**Crystals that contain potassium and their calculated density and mean nearest-neighbour distance**

The following table summarizes the density and mean nearest-neighbour distance of 19 crystals that contain potassium, as calculated with UPET at the PET-OMat-S level. No calculation is involved in the mean atomic mass, which is fixed by the formula of each compound.

| crystal | structure | mean atomic mass (u) | density (g/cm³) | mean nearest-neighbour distance (Å) |
|---|---|---|---|---|
| KScTaBiO6 | P4mm | 57.0 | 5.873 | 2.15 |
| KBiP2Se6 | P2_1 | 78.4 | 4.450 | 2.39 |
| KNbO3 | R3m | 36.0 | 4.363 | 2.09 |
| KNbO3 | P4mm | 36.0 | 4.355 | 2.12 |
| KYSe2 | R-3m | 71.5 | 4.016 | 3.00 |
| KScFe2O4 | P4/mmm | 32.5 | 3.959 | 2.14 |
| KNiF3 | P4/mmm | 31.0 | 3.818 | 2.20 |
| K6SbPTe8 | Amm2 | 88.0 | 3.681 | 2.96 |
| RbKSeBr6 | I-4m2 | 75.9 | 3.593 | 2.87 |
| K2InAuCl6 | Fm-3m | 60.3 | 3.461 | 2.81 |
| KAg | P4/mmm | 73.5 | 3.442 | 3.58 |
| KIO4 | I4_1/a | 38.3 | 3.428 | 1.98 |
| K3GaSe3 | P2_1/c | 60.6 | 3.054 | 2.82 |
| KGeAsCl2 | P-6m2 | 51.5 | 2.792 | 2.70 |
| KCrH3 | cubic perovskite | 18.8 | 2.639 | 2.11 |
| KBe2BO3F2 | R-3c | 17.1 | 2.277 | 1.61 |
| K2LiVS4 | Fddd | 33.0 | 2.045 | 2.49 |
| K6SeS2 | I4/mmm | 42.0 | 1.932 | 3.26 |
| K4BeAsP | R3m | 38.8 | 1.897 | 2.79 |

- Of all entries, KAg shows the largest mean nearest-neighbour distance (3.58 Å) and KBe2BO3F2 the smallest (1.61 Å).
- A tendency for the mean nearest-neighbour distance to be larger in crystals whose mean atomic mass is higher can be seen in the table.
- An exception is found for KBiP2Se6 and K6SeS2. The mean atomic mass of KBiP2Se6 is higher (78.4 u against 42.0 u), yet its mean nearest-neighbour distance is smaller (2.39 Å against 3.26 Å).